### Crystals of space group I4/mmm and their maximum zone-centre phonon frequency without LO shift and bulk modulus

The table below covers 14 crystals of space group I4/mmm. The maximum zone-centre phonon frequency without LO shift and bulk modulus in it were calculated with SevenNet-0, using SevenNet. Some of these crystals exist only on paper, and calculations like these cannot tell us which of them can be made.

```
crystal     max. phonon at Γ, no LO shift (cm⁻¹)  bulk modulus (GPa)
CrBe12                                       801              164.41
Co2Au                                        249              121.45
CaSc2CO2                                     640              116.38
MnAl4Ni                                      332              126.20
Ba2Hf2SO5                                    692              142.74
FeNi2                                        289              122.31
Ca2ZnCl2O2                                   582               62.69
Li3AsO4                                      720               89.76
Ba2NbO4                                      482               82.93
InCo2Ni                                      220              148.78
Hf2TiC2O                                     594              232.31
Li2Ta2PbO7                                   765              108.91
Sc3In2N5                                     527              191.53
SrVBi2                                       175               41.72
```

Bulk modulus and maximum zone-centre phonon frequency without LO shift don't seem to be connected in any clear way for these crystals. The bulk modulus spans from 41.72 GPa for SrVBi2 up to 232.31 GPa for Hf2TiC2O.